Listed below are 10 crystals that contain oxygen together with their band gap, formation energy, density and mean nearest-neighbour distance. Each value is the result of an MS2 calculation performed in VASP.

```
crystal           structure  band gap (eV)  formation energy (eV/atom)  density (g/cm³)  mean nearest-neighbour distance (Å)
KNbO3      cubic perovskite          1.664                       -2.55              4.6                                 2.18
Sr6SnPbO2             Fm-3m          0.000                       -1.56              5.3                                 2.80
LaYO3                  R-3c          4.728                       -3.63              6.0                                 2.25
Li2TaSbO6              P4/m          2.277                       -2.22              6.1                                 2.04
BaCrO3     cubic perovskite          0.000                       -2.53              6.6                                 2.12
LaAlO3     cubic perovskite          3.682                       -3.55              6.6                                 2.04
BaSrHf2O6            P4/mmm          3.897                       -3.56              8.0                                 2.23
ZrHf2TiO8             P-42m          3.720                       -3.55              8.1                                 2.00
LaLuO3                 R-3c          4.177                       -3.61              8.2                                 2.22
NbWO4                 I-4m2          0.000                       -2.15              8.3                                 2.00
```

No crystal in the table exceeds the formation energy of Sr6SnPbO2, which is -1.56 eV/atom, and none falls below that of LaYO3, which is -3.63 eV/atom. Across the table, the formation energy tends to decrease as the band gap increases, though not in every case.

One departure from the trend concerns Li2TaSbO6 and KNbO3. With a band gap of 2.277 eV, Li2TaSbO6 lies above KNbO3 at 1.664 eV, but its formation energy, -2.22 eV/atom, is higher than that of KNbO3, -2.55 eV/atom. The 3 crystals that contain lanthanum have a mean formation energy of -3.60 eV/atom, compared with -2.59 eV/atom for the remaining ones.